I ran PBEsol calculations in the unnamed plane-wave code for 11 films that contain strontium, and the table gives the resulting mean nearest-neighbour distance, band gap, ionisation energy and electron affinity.

| crystal | crystal structure | film | mean nearest-neighbour distance (Å) | band gap (eV) | ionisation energy (eV) | electron affinity (eV) |
|---|---|---|---|---|---|---|
| SrCl2(100) | Pnnm | 6.6 Å | 2.792 | 5.2 | 7.54 | 2.369 |
| Sr2ZrHfO6(100) | I4/m | 8.6 Å | 2.107 | 3.7 | 5.88 | 2.209 |
| Rb3Sr3C3S2O7F3(11-20) | – | 8 Å, S at the surface | 1.875 | 3.1 | 5.24 | 2.121 |
| SrO2(100) | Cmcm | 10.3 Å | 1.806 | 2.5 | 4.04 | 1.524 |
| Sr3Al2O6(101) | I4/mmm | 7.4 Å | 2.011 | 2.5 | 4.65 | 2.196 |
| Sr5TeSe4(100) | I4/m | 9.9 Å | 3.004 | 2.0 | 4.42 | 2.431 |
| BaSrCu2O3(100) | – | 13 Å, Sr at the surface | 1.959 | 1.5 | 3.81 | 2.266 |
| SrW2O6(010) | C2/m | 17.6 Å | 1.942 | 1.3 | 5.97 | 4.644 |
| SrMg2As2(11-20) | P-3m1 | 17.6 Å | 2.738 | 1.2 | 4.26 | 3.026 |
| SrCaSbI(110) | P4/mmm | 6.6 Å | 3.170 | 0.8 | 3.93 | 3.132 |
| Sr2Ca2Bi2O(100) | Imm2 | 4.8 Å | 2.675 | 0.6 | 2.64 | 2.035 |

At the upper end of the band gap values is SrCl2(100) with 5.2 eV. At the lower end is Sr2Ca2Bi2O(100) with 0.6 eV. The band gap and the ionisation energy broadly rise together. Crystals with a larger band gap mostly also have a higher ionisation energy. This does not hold for SrO2(100) and SrW2O6(010). Although the band gap of SrO2(100) is larger (2.5 eV compared with 1.3 eV), its ionisation energy is lower (4.04 eV compared with 5.97 eV).